A survey of volume per atom and elastic constant C11 in crystals of four elements

The 15 crystals of four elements in the table below are compared by their volume per atom and elastic constant C11. Every entry is a calculated value, obtained with MACE-MPA-0 as implemented in MACE. These calculations do not reveal whether each crystal can be made in practice. Some of the structures considered here are purely hypothetical.

| crystal | volume per atom (Å³) | C11 (GPa) |
|---|---|---|
| CdHgSeS (P3m1) | 28.64 | 60.85 |
| AlCd2CuSe4 (I-4) | 25.92 | 64.67 |
| ScGaAg2S4 (I-42m) | 23.38 | 66.82 |
| AgAuPd2Sb2 (P3m1) | 19.17 | 118.57 |
| B4As2PN (R3m) | 11.52 | 135.49 |
| Zr3Al3Cu2Pd (P-62m) | 17.22 | 170.66 |
| Rb2KTa3O9 (P3m1) | 13.52 | 216.04 |
| Sr2HfPbO6 (P4/mmm) | 14.89 | 235.19 |
| TaNiWMo (F-43m) | 15.16 | 276.25 |
| Ba2TaAlO6 (P4/mmm) | 13.39 | 284.61 |
| VWSi2Ge2 (P4mm) | 14.03 | 309.49 |
| HfTaNb2C4 (P-6m2) | 13.38 | 393.94 |
| HfVCrN3 (I4mm) | 10.11 | 399.06 |
| Zr2HfTaN4 (P-6m2) | 11.63 | 493.98 |
| TaNbV2C4 (P4/mmm) | 10.25 | 551.54 |

A higher elastic constant C11 usually goes along with a smaller volume per atom, although the pattern is not strict. The tendency does not hold everywhere. For VWSi2Ge2, the elastic constant C11 is 309.49 GPa, above the 135.49 GPa of B4As2PN, but the volume per atom of VWSi2Ge2, 14.03 Å³, is larger than that of B4As2PN, 11.52 Å³. The 3 crystals that contain vanadium have a mean elastic constant C11 of 420.03 GPa, the others one of 209.76 GPa. Of all the entries, TaNbV2C4 shows the highest elastic constant C11 and CdHgSeS the lowest: 551.54 GPa against 60.85 GPa.